## Volume per atom, estimated Vickers hardness and Poisson's ratio computed for crystals of space group Cmm2

This section treats 6 crystals of space group Cmm2. The table gives their volume per atom, estimated Vickers hardness and Poisson's ratio, each computed with PET-OMat-S in UPET. Such calculations do not establish that all of these crystals can be made, and some of them have so far appeared only on paper.

| crystal | volume per atom (Å³) | estimated Vickers hardness (GPa) | Poisson's ratio |
|---|---|---|---|
| AlGa3P2N2 | 15.733 | 9.8 | 0.2471 |
| Al2Ga2Sb3P | 27.608 | 4.7 | 0.2504 |
| Si5GeSn2 | 24.238 | 6.2 | 0.2412 |
| SiGe2Sn3C2 | 20.497 | 2.5 | 0.3922 |
| Al2Ga2SbAs3 | 25.237 | 5.5 | 0.2388 |
| Si5Sn3 | 25.664 | 5.4 | 0.2509 |

Crystals with a higher estimated Vickers hardness mostly have a lower Poisson's ratio. One exception concerns AlGa3P2N2 and Al2Ga2SbAs3: AlGa3P2N2 has the higher estimated Vickers hardness, 9.8 GPa compared with 5.5 GPa, but its Poisson's ratio, 0.2471, is higher than the 0.2388 of Al2Ga2SbAs3.